These 7 point defects in crystals that contain arsenic are listed with their maximum shift of a host atom, outward shift of the neighbours and defect formation energy, which we calculated with SevenNet-0 in SevenNet.

| crystal | crystal structure | defect | max. shift of a host atom (Å) | mean outward shift of neighbours (Å) | defect formation energy (eV) |
|---|---|---|---|---|---|
| CuAgAs2S2 | Pmn2_1 | Ag vacancy, cell of 23 atoms | 0.260 | −0.148 | 0.4 |
| Ga5SbAs4 | R3m | Ga vacancy (site 3 of 5), cell of 29 atoms | 0.352 | −0.333 | 0.9 |
| Ga2AsP | P3m1 | Ga-on-P antisite (site 2 of 3), cell of 36 atoms | 0.098 | 0.093 | 1.4 |
| Ga3SbAsP | P3m1 | P vacancy, cell of 23 atoms | 1.754 | −0.446 | 1.5 |
| AlInAs2 | P-4m2 | As vacancy, cell of 31 atoms | 0.554 | −0.256 | 2.3 |
| SrMn2As2 | P-3m1 | As vacancy, −1.6% biaxial strain in the (0001) plane, cell of 29 atoms | 0.415 | 0.019 | 3.1 |
| Al3In2As5 | R3m | As vacancy (site 1 of 5), cell of 29 atoms | 0.714 | −0.332 | 3.4 |

On the whole, the crystals with a larger maximum shift of a host atom are the ones with a smaller outward shift of the neighbours. The As vacancy in AlInAs2 breaks this: its maximum shift of a host atom is larger than that of the Ga vacancy in Ga5SbAs4, 0.554 Å against 0.352 Å, yet its outward shift of the neighbours is larger, −0.256 Å against −0.333 Å. All defects here are neutral. Their energies are for atoms exchanged with the pure elements.